# Poisson's ratio, minimum optical phonon frequency, transverse speed of sound and volume per atom of crystals of space group P2

The table below lists the Poisson's ratio, minimum optical phonon frequency, transverse speed of sound and volume per atom of 15 crystals of space group P2, all calculated with SevenNet-l3i5 in SevenNet.

| crystal | Poisson's ratio | min. optical phonon at Γ (cm⁻¹) | transverse speed of sound (km/s) | volume per atom (Å³) |
|---|---|---|---|---|
| ZnCdW2O8 | 0.3638 | 74 | 2.13 | 12.45 |
| SnSiO4 | 0.1998 | 39 | 2.18 | 15.87 |
| LaLuTa2O8 | 0.3271 | 39 | 2.18 | 13.28 |
| LaScTa2O8 | 0.3450 | 71 | 2.57 | 13.15 |
| MgCdW2O8 | 0.3257 | 86 | 2.61 | 12.37 |
| Co2WTeO8 | 0.3256 | 106 | 2.78 | 11.46 |
| LuScTa2O8 | 0.3243 | 98 | 2.83 | 12.34 |
| Hf2TiRuO8 | 0.3512 | 98 | 2.84 | 11.53 |
| TiSiO4 | 0.3621 | 17 | 2.84 | 16.95 |
| TiTaWSi6 | 0.3397 | 95 | 2.90 | 14.13 |
| HfNbSi2O8 | 0.3754 | 87 | 3.00 | 11.07 |
| TiTaMoSi6 | 0.3373 | 107 | 3.16 | 14.14 |
| Sc2TaNbO8 | 0.3323 | 116 | 3.36 | 12.04 |
| TiTaNbSi6 | 0.3167 | 107 | 3.38 | 14.57 |
| HfSi2GeO8 | 0.3083 | 124 | 3.77 | 10.56 |

As a rule, transverse speed of sound and minimum optical phonon frequency rise together in this table. Not every pair fits. With a transverse speed of sound of 2.84 km/s, TiSiO4 is ahead of ZnCdW2O8 at 2.13 km/s, but its minimum optical phonon frequency of 17 cm⁻¹ is lower than the 74 cm⁻¹ of ZnCdW2O8. The comparison of HfNbSi2O8 with Co2WTeO8 runs against the trend as well. Although HfNbSi2O8 has the higher transverse speed of sound (3.00 km/s versus 2.78 km/s), the minimum optical phonon frequency of HfNbSi2O8, at 87 cm⁻¹, is lower than the 106 cm⁻¹ found for Co2WTeO8.